**Crystals that contain nitrogen and their Poisson's ratio and elastic constant C12**

This covers 9 crystals that contain nitrogen. For each one the table gives Poisson's ratio and elastic constant C12, calculated with MACE-MPA-0 in MACE.

| crystal | structure | Poisson's ratio | C12 (GPa) |
|---|---|---|---|
| Sc5Al2N7 | R-3m | 0.222 | 127.3 |
| YSc2InN4 | R-3m | 0.247 | 111.2 |
| HfTi3N4 | Pm-3m | 0.259 | 124.1 |
| ScAlGa2N4 | R3m | 0.273 | 139.5 |
| Fe3PdN | Pm-3m | 0.288 | 99.0 |
| NbVCN | P3m1 | 0.333 | 205.0 |
| Nb2MoCN2 | I4/mmm | 0.364 | 307.4 |
| Ti3CrW2N6 | P-6 | 0.389 | 256.2 |
| Ta2MoN3 | P-6 | 0.391 | 297.7 |

The elastic constant C12 ranges from 99.0 GPa for Fe3PdN to 307.4 GPa for Nb2MoCN2. If you sort by elastic constant C12, the Poisson's ratio mostly rises along with it. A higher elastic constant C12 tends to mean a higher Poisson's ratio.

Sc5Al2N7 and Fe3PdN go against this. Sc5Al2N7 has the higher elastic constant C12 of the two (127.3 GPa against 99.0 GPa), but its Poisson's ratio is lower: 0.222 against 0.288. Group the crystals by whether they contain scandium. The 3 that do have a mean elastic constant C12 of 126.0 GPa. The others come to 214.9 GPa.